The table gives calculated minimum optical phonon frequency, formation energy and volume per atom for 11 crystals of space group Pm that contain selenium. The calculations were done in MACE at the MACE-MPA-0 level.

```json
[
  {"crystal": "La8Se3S3N4", "min. optical phonon at Γ (cm⁻¹)": 36, "formation energy (eV/atom)": -1.9275, "volume per atom (Å³)": 25.68},
  {"crystal": "La8Te3Se3N4", "min. optical phonon at Γ (cm⁻¹)": 23, "formation energy (eV/atom)": -1.7664, "volume per atom (Å³)": 27.29},
  {"crystal": "Mg8Te3Se2S3", "min. optical phonon at Γ (cm⁻¹)": 39, "formation energy (eV/atom)": -1.1523, "volume per atom (Å³)": 28.22},
  {"crystal": "MgZn3Te2Se2", "min. optical phonon at Γ (cm⁻¹)": 46, "formation energy (eV/atom)": -0.6869, "volume per atom (Å³)": 27.62},
  {"crystal": "Mg2Hg2TeSe3", "min. optical phonon at Γ (cm⁻¹)": 20, "formation energy (eV/atom)": -0.6854, "volume per atom (Å³)": 30.60},
  {"crystal": "Al4Te2SeS", "min. optical phonon at Γ (cm⁻¹)": 33, "formation energy (eV/atom)": -0.5031, "volume per atom (Å³)": 29.13},
  {"crystal": "Zn3HgTe2Se2", "min. optical phonon at Γ (cm⁻¹)": 31, "formation energy (eV/atom)": -0.4835, "volume per atom (Å³)": 28.22},
  {"crystal": "MgHg3Se4", "min. optical phonon at Γ (cm⁻¹)": 19, "formation energy (eV/atom)": -0.4633, "volume per atom (Å³)": 30.04},
  {"crystal": "Ta3NbSe10", "min. optical phonon at Γ (cm⁻¹)": -29, "formation energy (eV/atom)": -0.4318, "volume per atom (Å³)": 28.27},
  {"crystal": "MgHg5Se3S3", "min. optical phonon at Γ (cm⁻¹)": 19, "formation energy (eV/atom)": -0.3505, "volume per atom (Å³)": 28.39},
  {"crystal": "TaSbSe5", "min. optical phonon at Γ (cm⁻¹)": -35, "formation energy (eV/atom)": -0.3341, "volume per atom (Å³)": 38.19}
]
```

In general, the volume per atom and the formation energy go up together, although not in every case. Mg2Hg2TeSe3 and Ta3NbSe10 depart from this pattern. The volume per atom is larger for Mg2Hg2TeSe3 (30.60 Å³) than for Ta3NbSe10 (28.27 Å³), yet the formation energy of Mg2Hg2TeSe3, at -0.6854 eV/atom, is lower than the -0.4318 eV/atom found for Ta3NbSe10. The volume per atom is almost the same for La8Te3Se3N4 (27.29 Å³) and MgZn3Te2Se2 (27.62 Å³), while the formation energy differs clearly: -1.7664 eV/atom against -0.6869 eV/atom.

Negative entries in this phonon table are imaginary frequencies written with a minus sign. They show that the structure isn't stable as it is.